Using SevenNet at the SevenNet-l3i5 level, we obtain the mean nearest-neighbour distance and surface energy for 14 films that contain oxygen. The table below summarizes them.

| crystal | crystal structure | film | mean nearest-neighbour distance (Å) | surface energy (J/m²) |
|---|---|---|---|---|
| BaSrCuO3(010) | Imm2 | 6.0 Å | 2.1621 | 0.82 |
| LaAgO2(11-20) | R-3m | 5.7 Å | 2.1194 | 0.68 |
| YScO3(11-20) | R3c | 11.1 Å | 2.1009 | 1.19 |
| MgZnCd2S2O2(110) | Amm2 | 7.0 Å | 2.0735 | 0.63 |
| ZrO2(001) | Pnma | 9.7 Å | 2.0185 | 0.70 |
| SnO2(0001) | P3_221 | 6.4 Å | 2.0035 | 0.72 |
| HfO2(100) | Pca2_1 | 5.3 Å | 1.9958 | 1.04 |
| ZnCdO2(100) | Pmn2_1 | 5.1 Å | 1.9879 | 0.74 |
| GeSnO4(100) | Cmmm | 6.5 Å | 1.9100 | 0.76 |
| CuO(101) | P4_2/mmc | 5.0 Å | 1.8389 | 0.50 |
| MgSiO3(0001) | R-3 | 4.6 Å | 1.8232 | 1.00 |
| Al2O3(0001) | R-3c | 6.5 Å | 1.7910 | 1.45 |
| LiAlO2(001) | P4_12_12 | 9.4 Å | 1.7814 | 1.59 |
| CdSO4(100) | Pmn2_1 | 9.9 Å | 1.6182 | 0.32 |

For the surface energy, LiAlO2(001) marks the upper end of the table at 1.59 J/m², and CdSO4(100) marks the lower end at 0.32 J/m². The data reveal no systematic link between the surface energy and the mean nearest-neighbour distance. If we separate the 3 crystals that contain cadmium from the rest, their mean surface energy is 0.56 J/m², against 0.95 J/m² for the remainder.